## Computed formation energy, mean nearest-neighbour distance and lattice parameter c for crystals of space group R3 that contain selenium

The following table holds 9 crystals of space group R3 that contain selenium together with their formation energy, mean nearest-neighbour distance and lattice parameter c, all calculated by me with PBE+D3(BJ) in GPAW.

| crystal | formation energy (eV/atom) | mean nearest-neighbour distance (Å) | c (Å) |
|---|---|---|---|
| Zr2TiSe3S3 | −1.4261 | 2.507 | 17.4219 |
| Hf3TeSe5 | −1.2430 | 2.688 | 18.6296 |
| HfTaVSe6 | −0.9146 | 2.561 | 18.0722 |
| Sn3SeS5 | −0.5230 | 2.592 | 17.5104 |
| Pt3SeS5 | −0.4427 | 2.410 | 14.0583 |
| Sn3Se4S2 | −0.4285 | 2.651 | 17.8217 |
| Sn3Se5S | −0.4027 | 2.667 | 17.9193 |
| Pt3Se4S2 | −0.3932 | 2.465 | 14.2808 |
| Pt3Se5S | −0.3813 | 2.478 | 14.3901 |

Crystals with a larger lattice parameter c mostly have a larger mean nearest-neighbour distance as well. Not every pair follows this. For HfTaVSe6 the lattice parameter c is 18.0722 Å and for Sn3Se4S2 it is 17.8217 Å, so HfTaVSe6 has the larger lattice parameter c, yet the mean nearest-neighbour distance of HfTaVSe6, 2.561 Å, is smaller than that of Sn3Se4S2, 2.651 Å.